## Computed Young's modulus, density of states near the Fermi level and elastic constant C12: crystals with the cubic Laves structure

Below are Young's modulus, density of states near the Fermi level and elastic constant C12 of 12 crystals with the cubic Laves structure. All values were calculated with PBEsol in Quantum ESPRESSO.

```
crystal  Young's modulus (GPa)  DOS within 0.2 eV of the Fermi level (states/eV per atom)  C12 (GPa)
SrRh2                    120.2                                                       1.15        100
SrIr2                    156.8                                                       1.01        134
ScPt2                    244.3                                                       0.82        158
LaAl2                    119.5                                                       0.64         34
HfNi2                    240.6                                                       0.63        143
CaPd2                    116.5                                                       0.58         88
LaIr2                    195.4                                                       0.56        157
V2W                      267.1                                                       0.54        180
SrPd2                    102.2                                                       0.49         78
CaAl2                    108.5                                                       0.45         30
HfW2                     260.5                                                       0.41        180
BaPd2                     86.4                                                       0.27         76
```

SrRh2 has the highest density of states near the Fermi level in the table, 1.15 states/eV per atom, and BaPd2 the lowest, 0.27 states/eV per atom. Between the density of states near the Fermi level and the Young's modulus of these crystals no clear connection appears. 3 crystals here contain strontium. Their density of states near the Fermi level averages 0.88 states/eV per atom, against 0.54 states/eV per atom for the others.